# Calculated volume per atom and maximum atomic spin moment of crystals that contain oxygen

The table below lists the volume per atom and maximum atomic spin moment of 9 crystals that contain oxygen, calculated with PBEsol in VASP 6.6.1. The formula alone determines the mean atomic mass, so that column is not a result of the calculations.

| crystal | structure | volume per atom (Å³) | max. spin moment of an atom (μB) | mean atomic mass (u) |
|---|---|---|---|---|
| BaCuO3 | P6_3/mmc | 13.41 | 0.371 | 49.77 |
| Mn2SO | P2_1/m | 13.17 | 3.960 | 39.48 |
| Sr2ZrRuO6 | C2/m | 12.83 | 1.388 | 46.35 |
| GdScO3 | Pnma | 12.35 | 6.782 | 50.04 |
| Nb2VSnO8 | Imm2 | 11.51 | 1.875 | 40.29 |
| Ti2AlBiO6 | R3 | 11.00 | 0.613 | 42.77 |
| HfVO4 | P-42_1m | 10.98 | 1.001 | 48.90 |
| MgNiO2 | P-6m2 | 10.43 | 0.376 | 28.75 |
| AlNiO3 | R-3 | 8.77 | 0.767 | 26.73 |

The maximum atomic spin moment ranges from 0.371 μB for BaCuO3 up to 6.782 μB for GdScO3. Compare the volume per atom and maximum atomic spin moment columns: no clear pattern links them.